For 15 crystals of space group R-3m, the table gives maximum atomic spin moments. The values come from SCAN calculations run in VASP. Geometries come from a prior relaxation with PBEsol. Mean atomic masses come straight from the formulas, not from the calculations.

| crystal | max. spin moment of an atom (μB) | mean atomic mass (u) |
|---|---|---|
| Eu2Al3In | 6.647 | 83 |
| Eu2Al3Ga | 6.634 | 76 |
| Eu2ZnAl3 | 6.627 | 75 |
| MnO | 4.434 | 35 |
| DyScTe2 | 4.348 | 116 |
| NaFeO2 | 4.132 | 28 |
| Mn2TeO | 4.096 | 63 |
| FeCoPt2 | 3.077 | 126 |
| FeCo | 2.718 | 57 |
| Fe3Sn2 | 2.413 | 81 |
| TaCrC2 | 2.346 | 64 |
| VAgTe2 | 2.285 | 104 |
| Co4Rh | 1.979 | 68 |
| Ni3Pd | 0.839 | 71 |
| Ru3Sn2 | 0.554 | 108 |

Eu2Al3In and Ru3Sn2 mark the two ends of the range in maximum atomic spin moment, with 6.647 μB and 0.554 μB. Mean atomic mass does not follow maximum atomic spin moment in any clear way here. The mean maximum atomic spin moment is 6.636 μB among the 3 crystals that contain europium and 2.768 μB among the others.